Below are 6 films that contain hafnium with their electron affinity, minimum direct gap, ionisation energy and mean nearest-neighbour distance. All values were calculated with r2SCAN+rVV10 using the unnamed code.

```
crystal         crystal structure    film  electron affinity (eV)  minimum direct gap (eV)  ionisation energy (eV)  mean nearest-neighbour distance (Å)
ThHfSi2O8(100)              I-4m2   6.9 Å                    2.79                      4.7                   7.339                                 1.73
HfGeO4(101)                I4_1/a  13.2 Å                    2.37                      4.2                   6.473                                 1.82
HfTiO4(100)                  C2/m   5.1 Å                    3.04                      3.4                   6.265                                 1.94
HfSnO4(010)                  Cmmm  10.4 Å                    5.28                      2.1                   7.294                                 2.02
HfO2(010)                    Pnma   8.2 Å                    2.94                      4.4                   7.280                                 2.08
HfNiGe(110)          half-Heusler   8.2 Å                    4.06                      0.3                   4.226                                 2.44
```

Of all entries, HfNiGe(110) has the largest mean nearest-neighbour distance, at 2.44 Å, and ThHfSi2O8(100) the smallest, at 1.73 Å. Minimum direct gap and mean nearest-neighbour distance tend to move in opposite directions in this table. HfO2(010) goes against this: its minimum direct gap is larger than that of HfTiO4(100) (4.4 eV against 3.4 eV), yet its mean nearest-neighbour distance is larger (2.08 Å against 1.94 Å).